Comparing band gaps across crystals of space group P-3m1 that contain nitrogen

For 7 crystals of space group P-3m1 that contain nitrogen, we compute the band gaps with rSCAN, using Quantum ESPRESSO 7.5, and collect the results in the table below. The calculations use crystal structures that we relax beforehand with PBEsol. The formula of each crystal fixes its mean atomic mass, so this column is not a result of the calculations.

| crystal | mean atomic mass (u) | band gap (eV) |
|---|---|---|
| NbMoN2 | 54.22 | 0.0 |
| WMoN2 | 76.95 | 0.0 |
| ScAlN2 | 24.99 | 0.7 |
| Be2CdN2 | 31.69 | 1.6 |
| CaBe2N2 | 17.22 | 2.4 |
| ZnBe2N2 | 22.28 | 3.8 |
| MgBe2N2 | 14.07 | 4.7 |

Averaged over the 4 crystals that contain beryllium, the band gap is 3.1 eV. For the remaining crystals, the mean is 0.2 eV. Most crystals follow one pattern here: the larger the band gap, the lower the mean atomic mass. Compared with ScAlN2, Be2CdN2 goes against the trend. It has a larger band gap, 1.6 eV instead of 0.7 eV, and still its mean atomic mass of 31.69 u is higher than the 24.99 u of ScAlN2.